Table of mean nearest-neighbour distance, formation energy, elastic constant C33 and minimum optical phonon frequency for crystals that contain tantalum

For 8 crystals that contain tantalum, this entry gives mean nearest-neighbour distance, formation energy, elastic constant C33 and minimum optical phonon frequency as obtained from PET-MAD-S 1.6 calculations in UPET.

```
crystal   structure  mean nearest-neighbour distance (Å)  formation energy (eV/atom)  C33 (GPa)  min. optical phonon at Γ (cm⁻¹)
Ta4NbC5       P-6m2                                2.268                     −0.3021        523                            44.40
Ta3WC2         P3m1                                2.166                     −0.5556        474                            52.37
TaNbP2       P4/mmm                                2.532                     −0.5494        366                          −195.14
Ta2Si3Ge       P4mm                                2.665                     −0.2906        350                           125.52
TaVSi2         R-3m                                2.468                     −0.0522        193                           156.22
Ta2GeC         R-3m                                2.331                     −0.4985        253                            88.43
TaNbP2        P-6m2                                2.536                     −1.0683        362                           173.31
TaVCN        P4/mmm                                2.144                     −0.8876        614                          −170.99
```

A higher elastic constant C33 goes, on the whole, with a lower minimum optical phonon frequency. Ta4NbC5 runs against this tendency: its elastic constant C33 of 523 GPa is higher than that of TaNbP2 (P4/mmm) (366 GPa), yet its minimum optical phonon frequency, 44.40 cm⁻¹, is higher than the −195.14 cm⁻¹ of TaNbP2 (P4/mmm).

In the comparison of TaNbP2 (P-6m2) with Ta2GeC, too, the tendency does not hold. With 362 GPa, TaNbP2 (P-6m2) has the higher elastic constant C33 of the two (Ta2GeC: 253 GPa), yet its minimum optical phonon frequency of 173.31 cm⁻¹ is higher than the 88.43 cm⁻¹ found for Ta2GeC. A mean elastic constant C33 of 466 GPa holds for the 4 crystals that contain carbon. For the remaining crystals it is 318 GPa. TaNbP2 (P4/mmm) and TaNbP2 (P-6m2) have nearly the same elastic constant C33, 366 GPa and 362 GPa, but clearly different minimum optical phonon frequencies, −195.14 cm⁻¹ and 173.31 cm⁻¹. By convention, imaginary phonon frequencies are listed in the table as negative numbers. Any such value indicates that the structure is unstable in this form.